**Calculated formation energy and volume per atom for crystals of two elements**

This page collects 17 crystals of two elements together with their formation energy and volume per atom, which we calculated with MACE-MPA-0 using MACE 0.3.16. Unlike the other columns, the mean atomic mass comes straight from the formula rather than from the calculations.

| crystal | structure | mean atomic mass (u) | formation energy (eV/atom) | volume per atom (Å³) |
|---|---|---|---|---|
| SiO2 | Fd-3m | 20.03 | -2.971 | 17.3 |
| Zn2Al7 | P-31m | 35.51 | 0.017 | 16.3 |
| SrSi2 | I4/mmm | 47.93 | 0.075 | 28.1 |
| Al2Ru | Fddd | 51.68 | -0.675 | 13.8 |
| In2O3 | Pbcn | 55.53 | -1.700 | 12.8 |
| Al3Ru2 | I4/mmm | 56.62 | -0.700 | 13.8 |
| Ti3Sn | Cmcm | 65.58 | -0.308 | 17.9 |
| FeGe2 | I4/mcm | 67.03 | -0.030 | 14.6 |
| PtP2 | Pa-3 | 85.68 | -0.698 | 15.9 |
| MnRu3 | Pmmm | 89.54 | 0.074 | 13.6 |
| FePd3 | Pmmm | 93.78 | -0.082 | 14.8 |
| HfGe3 | I4/mmm | 99.09 | -0.192 | 18.6 |
| TaCo2 | P6_3/mmc | 99.61 | -0.222 | 12.8 |
| RhRu3 | P-6m2 | 101.53 | 0.011 | 13.9 |
| LiHg | CsCl type | 103.77 | -0.373 | 18.5 |
| Ir3Ru7 | P3m1 | 128.42 | -0.022 | 14.0 |
| Pt3W | I4/mmm | 192.27 | -0.242 | 15.5 |

No clear trend links the volume per atom to the formation energy in the data shown here.